The following table gives the band gaps of 7 crystals that contain magnesium. The values are results of r2SCAN+SOC calculations carried out in VASP. The crystal structures had been relaxed beforehand with r2SCAN. Mean atomic masses were obtained from the formulae rather than computed.

| crystal | structure | band gap (eV) | mean atomic mass (u) |
|---|---|---|---|
| LaMg | CsCl type | 0.00 | 81.61 |
| Mg3Sb2As4 | P-43m | 0.00 | 68.46 |
| MgNbPt2 | P4/mmm | 0.00 | 126.84 |
| MgMoN2 | P6_3/mmc | 0.85 | 37.07 |
| MgWN2 | P6_3/mmc | 1.18 | 59.04 |
| MgZrN2 | P3m1 | 2.62 | 35.89 |
| MgHfN2 | P3m1 | 2.80 | 57.70 |

Averaged over the 4 crystals that contain nitrogen, the band gap is 1.86 eV, against 0.00 eV for the others. The band gap and the mean atomic mass broadly run against each other: crystals whose band gap is larger mostly have a lower mean atomic mass. An exception is MgWN2: its band gap is larger than that of MgMoN2 (1.18 eV against 0.85 eV), yet its mean atomic mass is higher (59.04 u against 37.07 u).